# Tabulated elastic constant C44, bulk modulus and formation energy of crystals that contain silicon

This memo reports the elastic constant C44, bulk modulus and formation energy of 9 crystals that contain silicon. All values were calculated with PBEsol using the unnamed code. Whether all of these crystals can be made is not shown by calculations of this kind. Several may exist only on paper.

```
crystal       structure  C44 (GPa)  bulk modulus (GPa)  formation energy (eV/atom)
SiPb          NiAs type         34                57.1                       0.528
In2SiF6           Fm-3m          3                23.7                      −2.536
PdSi          NiAs type         84               166.3                      −0.465
Si8GeSnC10          R3m        136               206.1                      −0.034
Zr2TaSiC4          P3m1         28               170.3                      −0.031
RuSi          CsCl type         89               279.0                      −0.716
Li2HgSiSe4        I-42m         14                37.5                      −0.713
ZrTa2SiC4          P3m1         42               189.6                       0.004
Ta2V2Si4As3P       I4mm         87               171.2                      −0.563
```

The highest elastic constant C44 in the table belongs to Si8GeSnC10 (136 GPa). The lowest belongs to In2SiF6 (3 GPa). The data indicate that bulk modulus and elastic constant C44 tend to increase together. A higher bulk modulus is mostly accompanied by a higher elastic constant C44. This does not hold for Zr2TaSiC4 and SiPb. The bulk modulus is 170.3 GPa for Zr2TaSiC4 and 57.1 GPa for SiPb, whereas the elastic constant C44 is 28 GPa for Zr2TaSiC4 and 34 GPa for SiPb, so that the elastic constant C44 of Zr2TaSiC4 is lower. A close match in bulk modulus does not imply a close match in elastic constant C44. The bulk modulus of Zr2TaSiC4 is 170.3 GPa and that of Ta2V2Si4As3P is 171.2 GPa, while the corresponding elastic constants C44 are 28 GPa and 87 GPa.